Computed maximum atomic spin moment, substitution energy and gap between filled and empty levels across chromium-doped crystals

For 15 chromium-doped crystals, the maximum atomic spin moment, substitution energy and gap between filled and empty levels were calculated with r2SCAN using the unnamed code. The results are given below.

| crystal | crystal structure | defect | max. spin moment of an atom (μB) | substitution energy (eV) | gap between filled and empty levels (eV) |
|---|---|---|---|---|---|
| TiNiO3 | R-3 | Cr-doped, cell of 40 atoms | 2.39 | −1.55 | 0.0 |
| SnSiO4 | Cmmm | Cr-doped, cell of 24 atoms | 1.75 | −1.11 | 0.5 |
| MnSnO3 | R-3 | Cr-doped, cell of 40 atoms | 4.16 | −0.98 | 0.0 |
| Rb4Ni3Pd3S8 | C2 | Cr-doped, cell of 36 atoms | 3.22 | −0.51 | 0.7 |
| CuSbS2 | Pnma | Cr-doped, cell of 32 atoms | 3.73 | 0.19 | 0.3 |
| Cu2ZnSnS4 | I-42m | Cr-doped, cell of 40 atoms | 3.44 | 0.71 | 0.2 |
| ZnSnP2 | I-42d | Cr-doped, cell of 32 atoms | 2.36 | 0.74 | 0.5 |
| CdSe | wurtzite | Cr-doped, cell of 36 atoms | 3.65 | 1.00 | 0.0 |
| MnGa2Se4 | I-4 | Cr-doped, cell of 35 atoms | 4.44 | 1.10 | 0.6 |
| ZnS | wurtzite | Cr-doped, cell of 36 atoms | 3.47 | 1.16 | 0.0 |
| SiC | P6_3mc | Cr-doped, cell of 48 atoms | 1.83 | 2.43 | 1.4 |
| SiO2 | P4_2/mnm | Cr-doped, cell of 48 atoms | 1.78 | 2.73 | 0.6 |
| MgO | rock salt | Cr-doped, cell of 54 atoms | 3.32 | 3.04 | 1.1 |
| Ta2O5 | Cmmm | Cr-doped, cell of 28 atoms | 0.95 | 5.07 | 1.2 |
| CaF2 | fluorite | Cr-doped, cell of 24 atoms | 3.44 | 5.29 | 1.6 |

Of the crystals listed, Cr-doped CaF2 has the highest substitution energy (5.29 eV) and Cr-doped TiNiO3 the lowest substitution energy (−1.55 eV). As a rule, though with exceptions, the crystals with a higher substitution energy also have a larger gap between filled and empty levels. Cr-doped ZnS and Cr-doped Rb4Ni3Pd3S8 run against this tendency: Cr-doped ZnS has the higher substitution energy (1.16 eV against −0.51 eV), yet its gap between filled and empty levels is smaller (0.0 eV against 0.7 eV). Averaged over the 4 crystals that contain tin, the substitution energy is −0.16 eV, against 1.81 eV for the rest. All defects are neutral, and their energies refer to atoms exchanged with the pure elements.